Calculated Fermi velocity, density of states near the Fermi level and density for crystals that contain niobium

Calculations with revPBE in SIESTA 5.4.2 were carried out for 10 crystals that contain niobium. The table lists the resulting Fermi velocity, density of states near the Fermi level and density.

```
crystal,structure,mean Fermi velocity (×10⁵ m/s),DOS within 0.2 eV of the Fermi level (states/eV per atom),density (g/cm³)
TaNb,Cmmm,5.20,1.4,12.293
TaNbMo2,P2/m,5.74,0.7,11.312
NbW,CsCl type,7.48,0.7,13.314
NbMo,Cmmm,7.31,0.6,9.197
NbRh3,Cu3Au type,4.96,0.6,11.150
ZrNbN2,P-6m2,4.11,0.4,7.608
TaNbC2,P4/mmm,8.45,0.3,10.882
TiNbC2,P4/mmm,6.15,0.3,6.267
TaNbN2,P3m1,3.27,0.3,9.394
NbN,NiAs type,4.37,0.2,8.160
```

The highest density in the table belonged to NbW, at 13.314 g/cm³, and the lowest to TiNbC2, at 6.267 g/cm³. A higher density mostly went together with a higher density of states near the Fermi level. The trend did not hold for TaNbC2 compared with NbMo. Although TaNbC2 had the higher density (10.882 g/cm³ versus 9.197 g/cm³), its density of states near the Fermi level (0.3 states/eV per atom) was lower than that of NbMo (0.6 states/eV per atom). Of the entries, 3 contain nitrogen. Their mean density was 8.387 g/cm³, against 10.631 g/cm³ for the others.